I calculated the surface energy and mean nearest-neighbour distance of 9 films with (110) faces with SevenNet-l3i5, using SevenNet 0.13.0, and put the results in the table below.

| crystal | crystal structure | film | surface energy (J/m²) | mean nearest-neighbour distance (Å) |
|---|---|---|---|---|
| Ru(110) | fcc | 12.0 Å | 3.17 | 2.6626 |
| WMo2(110) | I4/mmm | 11.1 Å | 2.85 | 2.6923 |
| FeNi(110) | P4/mmm | 5.2 Å | 2.32 | 2.4896 |
| TiNiSi(110) | half-Heusler | 7.8 Å | 1.90 | 2.3553 |
| ZrRu(110) | CsCl type | 6.9 Å | 1.82 | 2.7401 |
| Al4GaCo5(110) | P4/mmm | 4.0 Å | 1.77 | 2.4357 |
| MoSiGe(110) | I4mm | 11.5 Å | 1.37 | 2.5985 |
| LaInCu2(110) | Heusler | 7.2 Å | 0.77 | 2.8465 |
| MgF2(110) | rutile | 13.1 Å | 0.57 | 1.9781 |

The mean nearest-neighbour distance tells you little about the surface energy in this table. I don't see a consistent pattern. Ru(110) has the highest surface energy in the table at 3.17 J/m², and MgF2(110) has the lowest surface energy at 0.57 J/m².